The density of states near the Fermi level and Fermi velocity of crystals that contain tantalum

The table lists the density of states near the Fermi level and Fermi velocity of 10 crystals that contain tantalum. All values were calculated with WC in GPAW. The structures used here come from an earlier relaxation with PBE.

| crystal | structure | DOS within 0.2 eV of the Fermi level (states/eV per atom) | mean Fermi velocity (×10⁵ m/s) |
|---|---|---|---|
| TaC | rock salt | 0.32 | 9.43 |
| TaWN2 | Imm2 | 0.35 | 5.39 |
| TaNbC2 | P-6m2 | 0.43 | 6.17 |
| TaMoN2 | P-6m2 | 0.46 | 4.72 |
| TaSi | I-4m2 | 0.53 | 6.32 |
| ZrTaC2 | Pmm2 | 0.68 | 3.13 |
| TaW | Cmmm | 0.76 | 6.27 |
| TaSi | I4_1md | 0.83 | 2.45 |
| TaGe | I4_1md | 0.88 | 2.31 |
| Ta2GeSn | P3m1 | 1.33 | 3.16 |

In most cases, a higher Fermi velocity goes with a lower density of states near the Fermi level. TaSi (I-4m2) and TaWN2 go against this tendency. The Fermi velocity of TaSi (I-4m2) is higher, 6.32 ×10⁵ m/s against 5.39 ×10⁵ m/s. Yet its density of states near the Fermi level is higher, 0.53 states/eV per atom against 0.35 states/eV per atom. For ZrTaC2 and Ta2GeSn, the Fermi velocity is nearly the same, 3.13 ×10⁵ m/s against 3.16 ×10⁵ m/s. The density of states near the Fermi level differs clearly, 0.68 states/eV per atom against 1.33 states/eV per atom.